**Crystals of space group R-3 that contain oxygen and their formation energy, band gap and lattice parameter a**

Listed here are 15 crystals of space group R-3 that contain oxygen with their formation energy, band gap and lattice parameter a, each obtained from an AM05 calculation in SIESTA 5.4.2.

```
crystal     formation energy (eV/atom)  band gap (eV)  a (Å)
La2AlBiO6                       -2.688           1.94   5.92
La2O3                           -3.351           3.71   6.23
Lu2CdSiO6                       -2.722           3.11   5.55
K2LiOs2O6                       -1.327           0.00   5.38
In2CdSiO6                       -1.694           1.08   5.47
Li2NbBiO6                       -1.815           1.05   5.27
TaAg2SbO6                       -1.399           1.35   5.53
La2CdSiO6                       -2.774           3.72   5.68
Sc2GaInO6                       -2.554           3.24   5.30
Sc2AlBiO6                       -2.700           2.86   5.55
Y2CdSiO6                        -2.784           3.50   5.60
Li2TaSbO6                       -2.110           2.67   5.20
Na2LiOs2O6                      -1.335           0.00   4.91
ZnSnO3                          -1.479           1.32   5.34
ScInO3                          -2.484           2.81   5.48
```

Ranked by lattice parameter a, La2O3 stands at the top with 6.23 Å and Na2LiOs2O6 at the bottom with 4.91 Å. Looking across the table, formation energy tends to fall as lattice parameter a rises, although the trend is not strict. Against this trend, TaAg2SbO6 has a larger lattice parameter a than Sc2GaInO6 (5.53 Å and 5.30 Å), but its formation energy of -1.399 eV/atom is higher than the -2.554 eV/atom of Sc2GaInO6. Taking the 3 crystals that contain lanthanum separately, their mean lattice parameter a is 5.94 Å, and that of the others 5.38 Å.